### Calculated ionisation energy, band gap and electron affinity of films that contain sulfur

Using rev-vdW-DF2 in VASP, we obtained the ionisation energy, band gap and electron affinity of 7 films that contain sulfur. The table shows them. All geometries had been optimized with PBE before this work.

```
crystal         crystal structure                   film  ionisation energy (eV)  band gap (eV)  electron affinity (eV)
Si5S2O8(001)                    –  9 Å, S at the surface                    7.17          2.715                     4.5
Zn2SeS(11-20)                 R3m                  4.0 Å                    6.13          2.468                     3.7
CdPbSeS(11-20)                R3m                 10.6 Å                    5.40          1.559                     3.8
Cd3SeS2(11-20)               P3m1                  6.4 Å                    5.98          1.523                     4.5
SnS(110)                     Pnma                  7.6 Å                    5.34          1.073                     4.3
In2CS(11-20)                  R3m                  7.7 Å                    5.14          0.507                     4.6
YPbPS(110)                 P4/mmm                  5.8 Å                    3.43          0.347                     3.1
```

Si5S2O8(001) has the highest ionisation energy, 7.17 eV. YPbPS(110) has the lowest ionisation energy, 3.43 eV. A trend links the two properties. When the band gap is larger, the ionisation energy is usually higher as well. An exception is CdPbSeS(11-20). Its band gap of 1.559 eV is larger than the 1.523 eV of Cd3SeS2(11-20). Its ionisation energy of 5.40 eV is lower than the 5.98 eV of Cd3SeS2(11-20).